Listed are 8 crystals with the rutile structure together with their band gap, volume per atom and density. The values were calculated in the unnamed plane-wave code with HSE12s. No calculation enters the mean atomic mass, which is determined by the formula of each crystal.

```
crystal  mean atomic mass (u)  band gap (eV)  volume per atom (Å³)  density (g/cm³)
TiO2                    26.62            3.8                  10.2            4.355
GeO2                    34.88            4.7                   9.1            6.377
VS2                     38.35            0.0                  16.7            3.803
RuO2                    44.36            0.0                  10.1            7.301
GeS2                    45.58            0.2                  20.0            3.785
SnO2                    50.24            3.6                  11.8            7.067
RuS2                    55.06            0.0                  16.8            5.428
RuSe2                   86.34            0.0                  19.7            7.268
```

Among the crystals listed, GeS2 has the largest volume per atom, at 20.0 Å³, and GeO2 the smallest, at 9.1 Å³. The mean atomic mass and the volume per atom tend to increase together: where the mean atomic mass is higher, the volume per atom is mostly larger too. The tendency does not hold for RuS2 and GeS2. With a mean atomic mass of 55.06 u, RuS2 exceeds GeS2 (45.58 u) in this respect, but its volume per atom of 16.8 Å³ is smaller than that of GeS2, which is 20.0 Å³.